**Change in volume per atom and distance to the site's neighbours in point defects in crystals that contain aluminium, calculated values**

Listed below are 10 point defects in crystals that contain aluminium with their change in volume per atom and distance to the site's neighbours, all calculated in UPET 0.3.1 with PET-MAD-S 1.6.

| crystal | crystal structure | defect | change in volume (%) | mean distance to neighbours (Å) |
|---|---|---|---|---|
| AlN | P6_3/mmc | Ga-doped, cell of 32 atoms | 0.76 | 2.02 |
| AlMoB | Cmcm | Ga-doped, cell of 30 atoms | -0.14 | 2.33 |
| AlInSbN | R3m | Se-doped, cell of 28 atoms | -1.15 | 2.57 |
| AlBiO3 | R3c | 25% Sb | 0.94 | 2.37 |
| AlIn4As5 | R3m | 8.33% Cd | -0.28 | 2.61 |
| Al2AsP | P3m1 | Se-doped, cell of 32 atoms | 0.79 | 2.54 |
| AlGa3Sb4 | Cm | Mg-doped, cell of 32 atoms | 0.83 | 2.74 |
| GaAl3As4 | Amm2 | Si-doped, cell of 64 atoms | -0.20 | 2.40 |
| AlInCdO4 | Imma | Sb-doped, cell of 28 atoms | 0.22 | 2.14 |
| AlInAsP | Pmm2 | Ga-doped, cell of 24 atoms | -0.08 | 2.41 |

In this table, the change in volume per atom and the distance to the site's neighbours show no clear relation. AlBiO3 with 25% Sb has the largest change in volume per atom in the table (0.94 %). The smallest belongs to Se-doped AlInSbN (-1.15 %). The 4 crystals that contain indium have a mean change in volume per atom of -0.32 %. The others average 0.50 %.